For 9 crystals that contain sulfur, I ran HSEsol calculations in VASP and collected the band gaps in the table below. All geometries come from an earlier relaxation with PBE. Unlike the other columns, the mean atomic mass comes from the formula, not from the calculations.

<table>
<tr><th>crystal</th><th>structure</th><th>band gap (eV)</th><th>mean atomic mass (u)</th></tr>
<tr><td>Hg2Pb3Se2S3</td><td>R3m</td><td>0.39</td><td>127.7</td></tr>
<tr><td>Cd2SeS</td><td>P3m1</td><td>1.52</td><td>84.0</td></tr>
<tr><td>SrLuCuS3</td><td>Cmcm</td><td>2.25</td><td>70.4</td></tr>
<tr><td>WS3</td><td>P-42_1m</td><td>1.76</td><td>70.0</td></tr>
<tr><td>Zr4SeS7</td><td>R3m</td><td>1.04</td><td>55.7</td></tr>
<tr><td>Zn4SeS3</td><td>P-43m</td><td>2.76</td><td>54.6</td></tr>
<tr><td>Na2LiGa3Se3S3</td><td>P31c</td><td>1.72</td><td>49.6</td></tr>
<tr><td>ZnS</td><td>zinc blende</td><td>3.09</td><td>48.7</td></tr>
<tr><td>Al2S3</td><td>R-3c</td><td>3.31</td><td>30.0</td></tr>
</table>

The mean atomic mass and the band gap tend to move in opposite directions in this table. Compare SrLuCuS3 with Zr4SeS7: at 70.4 u against 55.7 u, the mean atomic mass of SrLuCuS3 is higher, while its band gap of 2.25 eV is larger than the 1.04 eV of Zr4SeS7. Al2S3 has the largest band gap in the table at 3.31 eV, and Hg2Pb3Se2S3 the smallest band gap at 0.39 eV.